### Data for films that contain selenium: band gap and electron affinity

The table below lists the band gap and electron affinity of 7 films that contain selenium, as I calculated them with PBE+D3(BJ) in GPAW. The structures used here were relaxed beforehand with r2SCAN.

| crystal | crystal structure | film | band gap (eV) | electron affinity (eV) |
|---|---|---|---|---|
| TlCuSe2(110) | I-42d | 6.2 Å | 0.241 | 4.70 |
| CdSe(10-10) | wurtzite | 11.4 Å | 1.223 | 4.49 |
| MgCdSe2(11-20) | R3m | 10.8 Å | 1.873 | 4.04 |
| Zn2CdSeS2(11-20) | P3m1 | 5.9 Å | 2.007 | 3.86 |
| MgSe(110) | zinc blende | 8.4 Å | 2.768 | 3.49 |
| Na4SeS(101) | P4/mmm | 3.8 Å | 2.192 | 1.76 |
| BeSe(110) | zinc blende | 3.7 Å | 4.800 | 1.36 |

Crystals with a larger electron affinity mostly have a smaller band gap. The tendency does not hold for MgSe(110) and Na4SeS(101). The electron affinity of MgSe(110) is larger (3.49 eV against 1.76 eV), but its band gap (2.768 eV) is larger than that of Na4SeS(101) (2.192 eV). Of the crystals listed, BeSe(110) has the largest band gap (4.800 eV) and TlCuSe2(110) the smallest band gap (0.241 eV).